### Crystals that contain germanium: linear thermal expansion coefficient at 300 K, minimum optical phonon frequency and longitudinal speed of sound

The table lists linear thermal expansion coefficient at 300 K, minimum optical phonon frequency and longitudinal speed of sound for 11 crystals that contain germanium, calculated with PET-OMAD-S in UPET.

\begin{tabular}{lrrrr}
\hline
crystal & structure & linear thermal expansion at 300 K (×10⁻⁶/K) & min. optical phonon at Γ (cm⁻¹) & longitudinal speed of sound (km/s) \\
\hline
SrCd2Ge2 & I4/mmm & 21 & 38.5 & 3.3 \\
SiGe2Pb & P-4m2 & 7 & 49.6 & 3.8 \\
BaGe2 & CdI2 type & 18 & 103.0 & 3.8 \\
Ge3Sn & P-4m2 & 6 & 53.9 & 4.1 \\
BaScGeH & P-6m2 & 18 & 103.6 & 4.2 \\
RuWGe2 & Heusler & 12 & 112.8 & 4.9 \\
YRu2Ge2 & I4/mmm & 9 & 108.0 & 5.0 \\
Mg2Ge & antifluorite & 21 & 209.8 & 5.5 \\
LiAlGe & half-Heusler & 13 & 288.6 & 5.9 \\
MoGe2 & I4/mmm & 10 & 187.1 & 6.1 \\
Si7Ge & P-4m2 & 2 & 96.5 & 7.4 \\
\hline
\end{tabular}

Of the crystals listed, LiAlGe has the highest minimum optical phonon frequency (288.6 cm⁻¹) and SrCd2Ge2 the lowest minimum optical phonon frequency (38.5 cm⁻¹). Where the minimum optical phonon frequency is higher, the longitudinal speed of sound is mostly higher as well. The trend does not hold for RuWGe2 and Si7Ge. With 112.8 cm⁻¹ against 96.5 cm⁻¹, the minimum optical phonon frequency of RuWGe2 is higher, while its longitudinal speed of sound, 4.9 km/s against 7.4 km/s, is lower.